# Comparing longitudinal speed of sound and bulk modulus among crystals that contain silver

Here we look at 10 crystals that contain silver. Their longitudinal speed of sound and bulk modulus, as listed below, are results of calculations with AM05, performed in SIESTA. The mean atomic mass given in the table is not a result of the calculations. It follows directly from the chemical formula.

```
crystal             mean atomic mass (u)  longitudinal speed of sound (km/s)  bulk modulus (GPa)
MgAg (CsCl type)                    66.1                                4.38                  71
Cu3AgO2 (R-3m)                      55.1                                3.96                  93
LiAg7 (Fm-3m)                       95.3                                3.95                  99
Ag3Au (Cu3Au type)                 130.1                                3.65                 121
InAg3 (Cu3Au type)                 109.6                                3.63                  96
Mg2GaAgTe4 (I-42m)                  92.1                                3.45                  39
Cu3AgBr4 (P-43m)                    77.3                                3.05                  42
AgAu3O2 (R-3m)                     121.8                                2.93                  87
CuAgBr2 (P-4m2)                     82.8                                2.89                  38
AgBr (zinc blende)                  93.9                                2.71                  32
```

The bulk modulus ranges from 32 GPa for AgBr to 121 GPa for Ag3Au. Broadly speaking, the bulk modulus increases with the longitudinal speed of sound in this set, so that a higher longitudinal speed of sound generally means a higher bulk modulus. Not every crystal fits this picture. For MgAg the longitudinal speed of sound is 4.38 km/s, which is higher than the 3.65 km/s of Ag3Au, but for Ag3Au the bulk modulus is 121 GPa, and that of MgAg, 71 GPa, is lower. Compare AgAu3O2 with CuAgBr2. With a longitudinal speed of sound of 2.93 km/s and 2.89 km/s respectively, they are very close in this respect, whereas the bulk modulus is 87 GPa for AgAu3O2 and 38 GPa for CuAgBr2. It is useful to divide the table into two groups. For the 3 crystals that contain bromine, the mean bulk modulus is 37 GPa. For the other crystals it is 87 GPa.